This table covers 12 crystals of space group Cm that contain iodine. It gives their band gap and formation energy, calculated with PBE. The program was VASP. The mean atomic mass is taken directly from the formula.

| crystal | mean atomic mass (u) | band gap (eV) | formation energy (eV/atom) |
|---|---|---|---|
| Ba3SrI4O2 | 104 | 3.2 | -2.25 |
| BaSr3I4O2 | 94 | 3.3 | -2.24 |
| Cs2LiSbIBr5 | 92 | 0.7 | -1.32 |
| CsRbSnI4Br2 | 112 | 0.7 | -1.12 |
| Nb3As3IBr2 | 88 | 0.0 | -0.34 |
| In4Se2SI | 97 | 0.0 | -0.34 |
| Nb3As3I2Br | 93 | 0.0 | -0.29 |
| Cu3I2Br | 87 | 0.8 | -0.27 |
| NbAsI | 98 | 0.0 | -0.23 |
| Ni2PI | 69 | 0.0 | -0.21 |
| Zn2PI | 72 | 0.0 | -0.20 |
| CuAg2TeS3I | 79 | 0.7 | -0.10 |

There is a negative tendency. Where the formation energy is higher, the mean atomic mass is mostly lower. Not every pair fits. For NbAsI the formation energy is -0.23 eV/atom and the mean atomic mass is 98 u. For Cs2LiSbIBr5 they are -1.32 eV/atom and 92 u. The mean atomic mass of NbAsI is higher, although its formation energy is higher.

CsRbSnI4Br2 and BaSr3I4O2 form a further exception. With -1.12 eV/atom, CsRbSnI4Br2 has a higher formation energy than BaSr3I4O2 with -2.24 eV/atom. But the mean atomic mass of CsRbSnI4Br2 is higher: 112 u for CsRbSnI4Br2, 94 u for BaSr3I4O2. The formation energy ranges from -2.25 eV/atom for Ba3SrI4O2 to -0.10 eV/atom for CuAg2TeS3I.

Expect the PBE band gaps to be smaller than measured values.